Computed mean nearest-neighbour distance, minimum optical phonon frequency and density for crystals that contain gold

I ran CHGNet 0.3.0 calculations in the chgnet package for 15 crystals that contain gold, and the table below gives the mean nearest-neighbour distance, minimum optical phonon frequency and density that came out of them. The mean atomic mass follows from the formula of each crystal and is not one of the calculated results.

```
crystal       structure  mean nearest-neighbour distance (Å)  min. optical phonon at Γ (cm⁻¹)  density (g/cm³)  mean atomic mass (u)
AuPt             P4/mmm                               2.7971                               71           19.232                 196.0
TaAu             P4/mmm                               2.9168                               69           17.725                 189.0
MnAu2            I4/mmm                               2.8071                               61           14.523                 149.6
CuAu             P4/mmm                               2.7106                               96           14.450                 130.3
AlAu2            I4/mmm                               2.6928                               39           13.507                 140.3
Ag3Au        Cu3Au type                               2.9412                               68           12.011                 130.1
Cu3Au        Cu3Au type                               2.6676                               86           11.988                  96.9
LaAu2            P6/mmm                               2.9691                               13           11.978                 177.6
AuSn          NiAs type                               2.9020                               13           10.914                 157.8
Ga2Au      antifluorite                               2.6890                               70            9.331                 112.1
TiAu2MoO6        P4/mmm                               2.0678                             -354            8.520                  63.4
Cs2AuPtF6         Fm-3m                               2.3337                              -54            6.499                  77.2
Cs2NiAuF6         Fm-3m                               2.2822                              -52            6.211                  63.5
Ca2AuAs         Heusler                               3.1599                               37            6.017                  88.0
K2AuWF6           Fm-3m                               2.3883                              -94            4.130                  57.3
```

The minimum optical phonon frequency and the density broadly go together here, so that a higher minimum optical phonon frequency usually comes with a higher density. Not every pair fits, though. Cu3Au has a minimum optical phonon frequency of 86 cm⁻¹ and MnAu2 one of 61 cm⁻¹, so Cu3Au is the one with the higher minimum optical phonon frequency, and still its density of 11.988 g/cm³ is lower than the 14.523 g/cm³ of MnAu2. Ga2Au is likewise out of line when set next to AlAu2. It has the higher minimum optical phonon frequency of the two (70 cm⁻¹, against 39 cm⁻¹ for AlAu2), while its density of 9.331 g/cm³ is lower than the 13.507 g/cm³ found for AlAu2. When you go through the phonon frequencies in the table, keep in mind that a negative number marks an imaginary mode, which means this form of the structure is not stable.